## Substitution energy and distance to the site's neighbours of silicon-doped crystals that contain oxygen

The table below gives substitution energy and distance to the site's neighbours for 7 silicon-doped crystals that contain oxygen. All values were obtained from MACE-MPA-0 calculations carried out in MACE.

```
crystal    crystal structure                      defect  substitution energy (eV)  mean distance to neighbours (Å)
TiP2O7                  Pa-3  Si-doped, cell of 40 atoms                    -0.630                           1.6263
Mg2GeSnO6                 R3  Si-doped, cell of 40 atoms                    -2.558                           1.8545
Al2O3                    R3m  Si-doped, cell of 35 atoms                     2.163                           1.7441
GaPbBO4                 Pnma  Si-doped, cell of 28 atoms                    -1.495                           1.8365
Al3GaO6                   R3  Si-doped, cell of 40 atoms                    -0.766                           1.8506
MgAlInO4                 R3m  Si-doped, cell of 28 atoms                     2.214                           1.7820
ScInCu2O4               P2/m  Si-doped, cell of 32 atoms                    -2.255                           1.8481
```

Crystals with a larger distance to the site's neighbours tend to have a lower substitution energy, although the trend is not strict. Compared with Si-doped TiP2O7, Si-doped MgAlInO4 has a larger distance to the site's neighbours (1.7820 Å versus 1.6263 Å) but a substitution energy that is higher (2.214 eV versus -0.630 eV), contrary to the general tendency. Averaged over the 3 crystals that contain aluminium, the substitution energy is 1.204 eV. For the remaining crystals, the average is -1.734 eV. Defect energies are for neutral defects, with atoms exchanged with the pure elements.